# Table of volume per atom and density for crystals of four elements

The following table covers 11 crystals of four elements. The volume per atom and density given there were calculated in VASP 6.6.1 with PBEsol. The mean atomic mass is simply derived from the formula and is not a calculated result.

```
crystal,structure,mean atomic mass (u),volume per atom (Å³),density (g/cm³)
BaMgAsCl,P4/nmm,68,28.85,3.9
NaInPI,R3m,74,27.01,4.5
AlIn3Sb3P,P3m1,96,30.85,5.2
InBPN,Pmc2_1,43,13.64,5.2
Ga8Bi2SbP5,R3m,78,23.75,5.5
Zr2GeSnO8,Pmm2,42,10.94,6.3
MgCoNi2C,P4/mmm,43,10.60,6.7
CoPtRuSi6,I4mm,58,14.34,6.7
TiNbCrN3,P-3m1,39,9.42,6.9
Hf2TiVO8,P-4m2,49,10.09,8.0
Ta3AlSi2C5,Cm,62,10.63,9.7
```

The volume per atom is largest for AlIn3Sb3P and smallest for TiNbCrN3, at 30.85 Å³ and 9.42 Å³. Crystals with a higher density tend, on the whole, to have a smaller volume per atom. An exception can be seen in Ta3AlSi2C5, whose density (9.7 g/cm³) is higher than that of TiNbCrN3 (6.9 g/cm³), while its volume per atom (10.63 Å³) is larger than that of TiNbCrN3 (9.42 Å³). The explanation for Ta3AlSi2C5 being denser than TiNbCrN3, despite its larger volume per atom, is the average atomic mass: 62 u for Ta3AlSi2C5 and 39 u for TiNbCrN3. The 4 crystals that contain phosphorus have a mean volume per atom of 23.81 Å³, the others one of 13.55 Å³.